The following values of band gap and ionisation energy were obtained from r2SCAN calculations in GPAW 26.7.0 for 8 films with (010) faces that contain phosphorus. Before these calculations, the structures were relaxed with PBE.

```
crystal              crystal structure                    film  band gap (eV)  ionisation energy (eV)
Al3GaAs3P(010)                      Cm                   8.0 Å          1.504                   5.652
Al5Ga5In5As9P6(010)                  –  10 Å, P at the surface          1.108                   5.357
Ga4SbAs2P(010)                      Cm                   8.2 Å          1.282                   5.202
B5P3N2(010)                       Imm2                  14.8 Å          0.186                   5.376
In4SbAsP2(010)                      Cm                  10.9 Å          1.011                   5.133
Al2GaAsP2(010)                    Imm2                  17.8 Å          1.319                   5.556
GaAlP2(010)                     Pmc2_1                   6.7 Å          1.887                   5.848
Ga3As2P(010)                      Imm2                  18.0 Å          1.281                   5.271
```

Of all crystals listed, GaAlP2(010) has the largest band gap (1.887 eV), while B5P3N2(010) has the smallest (0.186 eV). On the whole, a higher ionisation energy goes together with a larger band gap in this table. One exception concerns B5P3N2(010) and Ga4SbAs2P(010). The ionisation energy is higher for B5P3N2(010) (5.376 eV) than for Ga4SbAs2P(010) (5.202 eV), while the band gap of B5P3N2(010), at 0.186 eV, is smaller than that of Ga4SbAs2P(010), at 1.282 eV. Averaged over the 4 crystals that contain aluminium, the band gap is 1.454 eV. For the remaining crystals the mean is 0.940 eV. For Al5Ga5In5As9P6(010) and B5P3N2(010), the ionisation energy is nearly equal (5.357 eV and 5.376 eV), while the band gap differs markedly (1.108 eV and 0.186 eV).